**Results table: maximum atomic spin moment and substitution energy of nickel-doped crystals**

The table below lists the maximum atomic spin moment and substitution energy of 13 nickel-doped crystals, calculated with PBEsol in GPAW 26.7.0.

```
crystal     crystal structure                      defect  max. spin moment of an atom (μB)  substitution energy (eV)
LaCoCuSi2               I-4m2  Ni-doped, cell of 25 atoms                             0.590                      −0.5
CaCu2SnSe4                I-4  Ni-doped, cell of 32 atoms                             0.677                       0.5
LiBiCl6                   R-3  Ni-doped, cell of 32 atoms                             0.812                       1.8
SrMnCoAs2               I-4m2  Ni-doped, cell of 25 atoms                             1.083                      −0.4
MgZn2O3                P6_3mc  Ni-doped, cell of 36 atoms                             1.532                       2.6
MgZn3O4                    Pm  Ni-doped, cell of 32 atoms                             1.535                       2.5
MgZnCdO3                   Cm  Ni-doped, cell of 36 atoms                             1.567                       2.4
Co23B6                  Fm-3m  Ni-doped, cell of 29 atoms                             1.931                       0.3
MnAl2Cu                P4/mmm  Ni-doped, cell of 32 atoms                             2.057                      −0.9
Fe                        bcc  Ni-doped, cell of 32 atoms                             2.205                       0.3
CrCuS2                    R3m  Ni-doped, cell of 28 atoms                             2.639                       0.0
FeCo2Si               Heusler  Ni-doped, cell of 32 atoms                             2.753                      −0.1
FePd                     R-3m  Ni-doped, cell of 32 atoms                             2.853                      −0.2
```

Across these crystals, substitution energy shows no clear dependence on maximum atomic spin moment. Mean maximum atomic spin moment: 2.604 μB for the 3 crystals that contain iron, 1.442 μB for all others. Of all entries, Ni-doped FePd has the largest maximum atomic spin moment at 2.853 μB, while Ni-doped LaCoCuSi2 has the smallest at 0.590 μB. Each defect is neutral, and its energy is given for atoms exchanged with the pure elements.